For 10 crystals that contain hydrogen, the table gives the band gap and effective electron mass as PBEsol calculations in FLEUR MaX-R8.1 yield them. All calculations start from structures that PBE had already relaxed.

```
crystal           structure  band gap (eV)  electron mass (mₑ)
CsRbKScH6             F-43m           2.72                0.78
Cs2KScH6              Fm-3m           2.68                0.76
LaHO                   Fddd           2.06                0.55
MgH2                   Pbcn           3.40                0.51
NaLiSiH6              F-43m           1.30                0.47
BaLiPdH3           P6_3/mmc           1.24                0.40
Li2PdH4              I4/mmm           1.25                0.34
AlH3                   R-3c           2.03                0.30
MgTlH3     cubic perovskite           0.72                0.24
HgHF           half-Heusler           0.62                0.23
```

- The effective electron mass and the band gap mostly rise together in this table.
- One exception involves Cs2KScH6 and MgH2. Although Cs2KScH6 has the larger effective electron mass, with 0.76 mₑ against 0.51 mₑ, its band gap of 2.68 eV is smaller than that of MgH2, 3.40 eV.
- HgHF has the smallest band gap of the set and MgH2 the largest, with 0.62 eV and 3.40 eV.

PBEsol usually gives band gaps that are smaller than the measured values.